For 6 crystals that contain gallium, the Fermi velocity, density of states near the Fermi level and minimum optical phonon frequency below were calculated with r2SCAN in the unnamed code.

```
crystal     structure  mean Fermi velocity (×10⁵ m/s)  DOS within 0.2 eV of the Fermi level (states/eV per atom)  min. optical phonon at Γ (cm⁻¹)
GaFe2Co         F-43m                           3.633                                                       0.74                            209.4
AlGaNi2       Heusler                           7.420                                                       0.41                            164.5
GaCu3      Cu3Au type                          11.394                                                       0.28                            156.6
ZnGaAu   half-Heusler                          12.608                                                       0.32                            139.4
BaAlGa          P-6m2                           3.344                                                       0.58                             86.8
GaAlSb2          C2/m                          10.560                                                       0.32                             36.2
```

The highest density of states near the Fermi level belongs to GaFe2Co, at 0.74 states/eV per atom, and the lowest density of states near the Fermi level to GaCu3, at 0.28 states/eV per atom. As a tendency, the density of states near the Fermi level is lower where the Fermi velocity is higher. GaFe2Co and BaAlGa go against it. Although the Fermi velocity of GaFe2Co (3.633 ×10⁵ m/s) is higher than that of BaAlGa (3.344 ×10⁵ m/s), its density of states near the Fermi level (0.74 states/eV per atom) is higher than the 0.58 states/eV per atom of BaAlGa.